# Calculated values of volume per atom, Debye temperature and Poisson's ratio for crystals of space group Fmm2 that contain tin

For 12 crystals of space group Fmm2 that contain tin, I calculated the volume per atom, Debye temperature and Poisson's ratio with PET-OMat-S as implemented in UPET. The results are collected in the following table. Note on the mean atomic mass: it follows from the formula and does not depend on the calculations.

\begin{tabular}{lrrrr}
\hline
crystal & volume per atom (Å³) & mean atomic mass (u) & elastic Debye temperature (K) & Poisson's ratio \\
\hline
Si3Ge4SnC8 & 11.98 & 36.8 & 760.9 & 0.1713 \\
Si2SnC & 18.96 & 46.7 & 441.1 & 0.2656 \\
SiGe4Sn3C8 & 13.44 & 48.2 & 613.4 & 0.1883 \\
Al3Cu2Sn & 16.42 & 54.5 & 293.1 & 0.3412 \\
MnCu2SnSe2S2 & 22.28 & 65.4 & 249.7 & 0.3394 \\
Si2Ge3Sn3 & 27.35 & 78.8 & 291.6 & 0.2270 \\
In2CdSnAs2P2 & 27.94 & 84.1 & 255.4 & 0.2735 \\
AlCu2Sn3 & 19.77 & 85.0 & 201.6 & 0.3625 \\
Ag12Sn3Sb & 19.55 & 110.8 & 169.8 & 0.3907 \\
Ag12SnSb3 & 19.70 & 111.2 & 160.7 & 0.4037 \\
Co2Sn3Pb & 19.25 & 113.5 & 264.3 & 0.2767 \\
Co2SnPb3 & 20.77 & 143.0 & 193.6 & 0.2988 \\
\hline
\end{tabular}

The lowest Debye temperature in this set is that of Ag12SnSb3 (160.7 K), and the highest is that of Si3Ge4SnC8 (760.9 K). In general, the Poisson's ratio is lower where the Debye temperature is higher, though not in every case. For Al3Cu2Sn and In2CdSnAs2P2, the trend is reversed: Al3Cu2Sn has the higher Debye temperature of the two (293.1 K and 255.4 K), but the Poisson's ratio of Al3Cu2Sn (0.3412) is higher than that of In2CdSnAs2P2 (0.2735).